We calculated outward shift of the neighbours and maximum shift of a host atom for 12 point defects in crystals that contain hafnium with PBE+D3(BJ), running GPAW. The values follow.

```
crystal    crystal structure                                                                                 defect  mean outward shift of neighbours (Å)  max. shift of a host atom (Å)
HfGeTe4               Cmc2_1                                             Te vacancy (site 2 of 4), cell of 35 atoms                                 -0.57                          1.997
ZrHfSn2S8               P3m1                                             Sn vacancy (site 2 of 2), cell of 35 atoms                                 -0.26                          1.954
HfSnSe2S2               P3m1                                                           Sn vacancy, cell of 23 atoms                                  0.12                          1.719
HfSiTe                P4/nmm                                                    Te-on-Si antisite, cell of 24 atoms                                  0.10                          0.141
ZrHfS4                 P-3m1                                                           Hf vacancy, cell of 35 atoms                                 -0.12                          0.130
ZrHf2Se6               P-3m1                                                           Zr vacancy, cell of 35 atoms                                 -0.10                          0.114
ZrHfTi2S8               P3m1                                      Zr-on-Ti antisite (site 2 of 2), cell of 36 atoms                                  0.09                          0.096
ZrHfSe4                P-3m1  Se vacancy (next to 3 Hf), +1.5% biaxial strain in the (0001) plane, cell of 23 atoms                                  0.07                          0.074
HfTeS                   P3m1                                                     Te-on-S antisite, cell of 27 atoms                                  0.07                          0.073
Hf3Se2S4                P3m1                                             Se vacancy (site 1 of 2), cell of 35 atoms                                  0.05                          0.054
HfSnS4                  P3m1                                                    Sn-on-Hf antisite, cell of 24 atoms                                  0.03                          0.044
Hf3Se5S                 P3m1                                       S-on-Se antisite (site 3 of 5), cell of 36 atoms                                 -0.03                          0.027
```

Outward shift of the neighbours ranges from -0.57 Å for the Te vacancy in HfGeTe4 to 0.12 Å for the Sn vacancy in HfSnSe2S2. The table shows no clear tendency connecting outward shift of the neighbours with maximum shift of a host atom.